All the values in the table below come from calculations, not measurements: HSE06@PBE in GPAW was used to work out the electron affinity, band gap and ionisation energy of 11 films with (010) faces. These calculations start from crystal structures that had been relaxed with another method, namely r2SCAN.

```
crystal        crystal structure              film  electron affinity (eV)  band gap (eV)  ionisation energy (eV)
InAgS2(010)               Pna2_1            16.3 Å                     4.6          1.926                   6.548
AlIn2Sb3(010)               Imm2             6.8 Å                     4.2          0.745                   4.971
Ta2O5(010)                  Cmmm            13.0 Å                     4.0          2.836                   6.819
ZrHfSe4(010)              P2_1/m             4.0 Å                     3.8          2.691                   6.467
Si3Sn(010)                  Fmm2   9.6 Å, H-capped                     3.5          1.255                   4.792
ZnCdTe2(010)                  Cm             8.8 Å                     3.4          2.293                   5.705
SiGe(010)                   Ama2  11.1 Å, H-capped                     3.3          1.744                   5.090
PbCl2(010)                  Pnma             9.0 Å                     3.3          4.544                   7.823
InI(010)                    Cmcm            12.4 Å                     2.9          2.058                   4.988
Sr3As4(010)                 Fdd2             4.4 Å                     2.1          1.661                   3.760
BaSnS2(010)               P2_1/c            12.1 Å                     1.7          2.611                   4.290
```

The largest band gap in this table is that of PbCl2(010), 4.544 eV, while the smallest is that of AlIn2Sb3(010), 0.745 eV. As a rule, crystals with a larger band gap also have a higher ionisation energy, though there are exceptions. Compared with SiGe(010), BaSnS2(010) has the larger band gap (2.611 eV against 1.744 eV), yet its ionisation energy of 4.290 eV is lower than the 5.090 eV of SiGe(010). The mean band gap is 1.576 eV for the 3 crystals that contain indium, and 2.454 eV for those that do not.